**Calculated static permittivity, density and refractive index of crystals of two elements**

The table below lists the static permittivity, density and refractive index of 6 crystals of two elements. All values were calculated with PBE in Quantum ESPRESSO 7.5.

\begin{tabular}{lrrrr}
\hline
crystal & structure & static relative permittivity & density (g/cm³) & long-wavelength refractive index \\
\hline
HfO2 & Pca2\_1 & 22.99 & 10.32 & 2.21 \\
RbF & CsCl type & 14.74 & 4.22 & 1.51 \\
LiBr & NiAs type & 14.24 & 3.46 & 1.85 \\
ScAs & zinc blende & 12.90 & 3.48 & 2.93 \\
SrF2 & fluorite & 7.81 & 4.17 & 1.49 \\
SiO2 & I-42d & 3.96 & 2.14 & 1.49 \\
\hline
\end{tabular}

The highest density in the table is found for HfO2 (10.32 g/cm³), and the lowest density for SiO2 (2.14 g/cm³). It can be seen that density and static permittivity mostly rise together: the crystals with a higher density usually have a higher static permittivity. An exception to this tendency is formed by SrF2 and LiBr. The density of SrF2 is higher (4.17 g/cm³ against 3.46 g/cm³), yet its static permittivity (7.81) is lower than that of LiBr (14.24).